### Crystals that contain sulfur and their density of states near the Fermi level and Fermi velocity

Below you'll find the density of states near the Fermi level and Fermi velocity of 10 crystals that contain sulfur. Everything was calculated in VASP at the r2SCAN+rVV10 level. The atomic positions and cells were relaxed with PBE+D3(BJ) first. The mean atomic mass is fixed by the formula alone and isn't an output of the calculations.

| crystal | structure | DOS within 0.2 eV of the Fermi level (states/eV per atom) | mean Fermi velocity (×10⁵ m/s) | mean atomic mass (u) |
|---|---|---|---|---|
| NbS2 | R3m | 0.83 | 2.52 | 52.34 |
| CoS | P4/nmm | 0.62 | 3.91 | 45.50 |
| NbS2 | CdI2 type | 0.52 | 5.03 | 52.34 |
| NaS2 | CdI2 type | 0.78 | 3.63 | 29.04 |
| PdS2 | CdI2 type | 0.28 | 4.30 | 56.85 |
| SnSeS | R3m | 0.28 | 5.26 | 76.58 |
| NbS2 | R-3m | 0.54 | 4.82 | 52.34 |
| NiS | P4/nmm | 0.99 | 3.57 | 45.38 |
| TaS2 | R-3m | 0.46 | 5.67 | 81.69 |
| InS | NiAs type | 0.31 | 7.59 | 73.44 |

- Density of states near the Fermi level and Fermi velocity mostly pull in opposite directions in this table.
- TaS2 and PdS2 don't follow the trend. The density of states near the Fermi level of TaS2 is 0.46 states/eV per atom, that of PdS2 0.28 states/eV per atom, yet TaS2 has the higher Fermi velocity: 5.67 ×10⁵ m/s against 4.30 ×10⁵ m/s.
- The highest Fermi velocity in the table belongs to InS, at 7.59 ×10⁵ m/s, and the lowest to NbS2 (R3m), at 2.52 ×10⁵ m/s.